# Density and Debye temperature of crystals that contain phosphorus

For 11 crystals that contain phosphorus, density and Debye temperature were calculated with PBEsol using Quantum ESPRESSO. The results are given below.

```
crystal,density (g/cm³),elastic Debye temperature (K)
LiHgP (half-Heusler),7.1,277.7
La4PSe3 (Pm-3m),6.3,282.2
La2PSe (P4/mmm),6.0,301.2
InBSbP (R3m),5.4,349.5
InP (P4_2/mnm),4.5,247.6
Ga3BP4 (P-43m),4.0,506.8
Ga3As2PO12 (C2),4.0,327.3
ZrPN3 (Amm2),3.8,537.8
B2PN (R3m),3.2,1230.2
Al2GaP3 (P3m1),2.9,490.2
Li3P (Fm-3m),1.7,682.3
```

Density ranges from 1.7 g/cm³ for Li3P to 7.1 g/cm³ for LiHgP. In general, where the density is higher, the Debye temperature is lower. Compare La4PSe3 (density 6.3 g/cm³, Debye temperature 282.2 K) with InP (density 4.5 g/cm³, Debye temperature 247.6 K). Here the crystal with the higher density has the higher Debye temperature.